## Defect formation energy and gap between filled and empty levels of point defects in crystals that contain tellurium

For 9 point defects in crystals that contain tellurium I computed defect formation energy and gap between filled and empty levels at the r2SCAN level in the unnamed code. The table gives the values.

```
crystal        crystal structure                                                    defect  defect formation energy (eV)  gap between filled and empty levels (eV)
Zn2CdTe2S                     Cm                               S vacancy, cell of 35 atoms                         3.239                                       1.5
ZnHg2TeS2                   Imm2                       Te-on-Zn antisite, cell of 30 atoms                         3.205                                       0.1
Ga2In2Te5S                    Cm       In vacancy (next to 1 S and 3 Te), cell of 29 atoms                         1.862                                       0.0
Bi3SbTe6                       –         Te vacancy (site 5 of 6), sheet, cell of 19 atoms                         1.556                                       0.5
CuAgHgGeTe4                  I-4                       Ge-on-Ag antisite, cell of 32 atoms                         1.550                                       0.0
ZnCd2Hg3Te3S3                 Cm                         Ar interstitial, cell of 37 atoms                         1.540                                       0.3
Pb3TeSeS                    P3m1                         Cu interstitial, cell of 25 atoms                         1.342                                       0.0
Mo5Te2Se8                      –  Te-on-Se antisite (site 4 of 8), sheet, cell of 30 atoms                         0.713                                       1.4
MgGaInTe4                    I-4                       In-on-Ga antisite, cell of 35 atoms                        -0.105                                       1.8
```

In this table, knowing the gap between filled and empty levels of a crystal tells me little about its defect formation energy. Among the entries, 3 crystals contain zinc. Their mean defect formation energy comes to 2.661 eV, while the remaining crystals give 1.153 eV.

The defects are neutral, and their energies are for atoms exchanged with the pure elements.